### Mean nearest-neighbour distance and density of states near the Fermi level of films with (111) faces

The table below lists the mean nearest-neighbour distance and density of states near the Fermi level of 11 films with (111) faces, all calculated with LDA in VASP.

| crystal | crystal structure | film | mean nearest-neighbour distance (Å) | DOS within 0.2 eV of the Fermi level (states/eV per atom) |
|---|---|---|---|---|
| In4Au3Si2(111) | – | 11 Å, Si at the surface | 2.781 | 0.344 |
| Al2In4Au3(111) | – | 11 Å, Al at the surface | 2.766 | 0.387 |
| In2Au(111) | – | 11 Å, In at the surface | 2.803 | 0.422 |
| NiSi2(111) | fluorite | 6.2 Å | 2.294 | 0.441 |
| Al3Co(111) | – | 11 Å, Al at the surface | 2.533 | 0.464 |
| Au3Pt2(111) | – | 12 Å, Pt at the surface | 2.808 | 0.514 |
| LiLuMg6(111) | – | 10 Å, Li at the surface | 3.053 | 0.690 |
| LuMg3(111) | – | 10 Å, Lu at the surface | 3.100 | 0.809 |
| RhRu2(111) | – | 13 Å, Rh at the surface | 2.615 | 1.142 |
| Ru(111) | – | 13 Å, Ru at the surface | 2.603 | 1.215 |
| Ni5Pd2(111) | – | 14 Å, Pd at the surface | 2.415 | 1.506 |

The highest density of states near the Fermi level belongs to Ni5Pd2(111) (1.506 states/eV per atom). The lowest density of states near the Fermi level belongs to In4Au3Si2(111) (0.344 states/eV per atom). We see no clear link between the mean nearest-neighbour distance and the density of states near the Fermi level among these crystals. The mean density of states near the Fermi level is 0.417 states/eV per atom for the 4 crystals that contain gold and 0.895 states/eV per atom for those that do not.